**Computed minimum direct gap and effective electron mass of crystals of space group Cc**

This page collects the minimum direct gap and effective electron mass of 8 crystals of space group Cc, as calculated with r2SCAN in VASP. For the structures, we used geometries relaxed with PBE. The mean atomic mass is not a calculated result. It follows directly from the chemical formula.

\begin{tabular}{lrrr}
\hline
crystal & minimum direct gap (eV) & electron mass (mₑ) & mean atomic mass (u) \\
\hline
Na3WN3 & 2.0 & 0.8 & 42.12 \\
GeSeS & 2.4 & 1.0 & 61.22 \\
SnO2 & 2.6 & 0.5 & 50.24 \\
SnSiO4 & 3.5 & 0.7 & 35.13 \\
GeO2 & 4.0 & 0.5 & 34.88 \\
SiGeN2O & 4.2 & 0.4 & 28.95 \\
InP3O9 & 5.1 & 0.6 & 27.06 \\
SiO2 & 6.2 & 0.6 & 20.03 \\
\hline
\end{tabular}

The mean atomic mass and the minimum direct gap run roughly against each other in this table, in that a higher mean atomic mass usually comes with a smaller minimum direct gap. This does not hold for GeSeS and Na3WN3. The mean atomic mass of GeSeS is higher (61.22 u against 42.12 u), but its minimum direct gap of 2.4 eV is larger than the 2.0 eV of Na3WN3. Of the crystals in the table, 3 contain silicon. Their mean minimum direct gap is 4.6 eV, while that of the others is 3.2 eV.